Table of band gap, work function and surface energy for films with (10-10) faces

The following 7 films with (10-10) faces were calculated with r2SCAN in GPAW 26.7.0, and the table gives their band gap, work function and surface energy.

```
crystal,crystal structure,film,band gap (eV),work function (eV),surface energy (J/m²)
AlInAs2(10-10),P-3m1,6.7 Å,0.00,5.226,0.6
Al(10-10),hcp,7.4 Å,0.00,4.237,0.9
NbS(10-10),NiAs type,8.5 Å,0.00,4.196,1.0
Hf(10-10),hcp,21.9 Å,0.00,3.892,2.1
NbN(10-10),NiAs type,5.1 Å,0.00,3.619,2.4
Y(10-10),hcp,18.7 Å,0.00,3.380,1.0
YOs2(10-10),P6_3/mmc,9.1 Å,0.00,3.124,2.3
```

Crystals with a higher surface energy tend to have a smaller work function, though not in every case. A counterexample is Hf(10-10) against Y(10-10): its surface energy is higher (2.1 J/m² against 1.0 J/m²), but its work function of 3.892 eV is larger than the 3.380 eV of Y(10-10). NbN(10-10) has the highest surface energy in this set (2.4 J/m²). The lowest value is that of AlInAs2(10-10) (0.6 J/m²).